The entries of the following table give the outward shift of the neighbours, defect formation energy and maximum shift of a host atom of 20 point defects in crystals that contain mercury, as computed with MACE-MPA-0 in MACE.

```
crystal        crystal structure                                                                       defect  mean outward shift of neighbours (Å)  defect formation energy (eV)  max. shift of a host atom (Å)
K2Hg2BiSb                  P-6m2                                          Hg-on-Bi antisite, cell of 24 atoms                                 −0.08                           0.2                          0.080
Na4HgP2                     R-3m                                  Na vacancy (10-fold site), cell of 27 atoms                                 −0.10                           1.2                          0.401
Cu2HgSnS4                  I-42m                                                 Sn vacancy, cell of 31 atoms                                 −0.15                           3.2                          0.297
ZnCdHgS3                    P3m1                                          Cd-on-Hg antisite, cell of 24 atoms                                 −0.02                          −1.0                          0.027
CsHg2                cubic Laves                                                 Cs vacancy, cell of 23 atoms                                 −0.02                          −0.6                          1.005
Zn2HgS3                   P6_3mc                                   Zn vacancy (site 2 of 2), cell of 35 atoms                                 −0.02                           3.3                          0.208
Cd5Hg2Te6Se                 Imm2                                          Cd-on-Hg antisite, cell of 28 atoms                                 −0.01                          −0.6                          0.010
ZnCd2Hg3Te6                 P3m1                                   Hg vacancy (site 3 of 3), cell of 35 atoms                                 −0.23                           0.8                          0.270
KHgSb                   P6_3/mmc                                          Hg-on-Sb antisite, cell of 24 atoms                                 −0.03                           0.7                          0.048
ZnHgSiSe4                    I-4                                                 Si vacancy, cell of 34 atoms                                 −0.49                           2.4                          0.928
Cs2HgPdI6                 I4/mmm                                                 Hg vacancy, cell of 39 atoms                                  0.51                           0.9                          0.513
Ba2Ca2Cu3HgO8             P4/mmm                                   Cu vacancy (site 2 of 2), cell of 31 atoms                                  0.11                           1.2                          0.106
CdHgPI                      Pmm2                                                  I vacancy, cell of 31 atoms                                  0.23                           1.8                          0.369
Cd5HgSe4S2                  P3m1                                   S vacancy (next to 4 Cd), cell of 35 atoms                                  0.02                           2.5                          0.807
Mg2ZnHgO4                   Amm2                                          Zn-on-Hg antisite, cell of 32 atoms                                 −0.24                          −2.6                          0.247
Zn4HgTe5                     R3m                            Hg-on-Te antisite (site 1 of 5), cell of 30 atoms                                  0.12                           2.3                          0.127
Zn2Hg2SeS3                  P3m1                          S vacancy (next to 1 Hg and 3 Zn), cell of 31 atoms                                 −0.08                           2.0                          1.646
Li3Mg3Hg2                  P-6m2                                          Li-on-Mg antisite, cell of 24 atoms                                 −0.03                          −0.2                          0.068
Zn3Hg2S5                     R3m                                    S vacancy (site 2 of 5), cell of 29 atoms                                 −0.25                           3.7                          0.673
Hg2SeS                      P3m1  Hg-on-Se antisite, −3% biaxial strain in the (0001) plane, cell of 36 atoms                                  0.33                           1.4                          0.381
```

Of the crystals listed, the Hg vacancy in Cs2HgPdI6 has the largest outward shift of the neighbours (0.51 Å), while the smallest outward shift of the neighbours belongs to the Si vacancy in ZnHgSiSe4 (−0.49 Å). Comparing the maximum shift of a host atom with the outward shift of the neighbours across the table reveals no clear trend. Averaged over the 8 crystals that contain zinc, the outward shift of the neighbours is −0.15 Å, compared with 0.07 Å for the others.

Defect energies are stated for neutral defects, with atoms exchanged with the pure elements.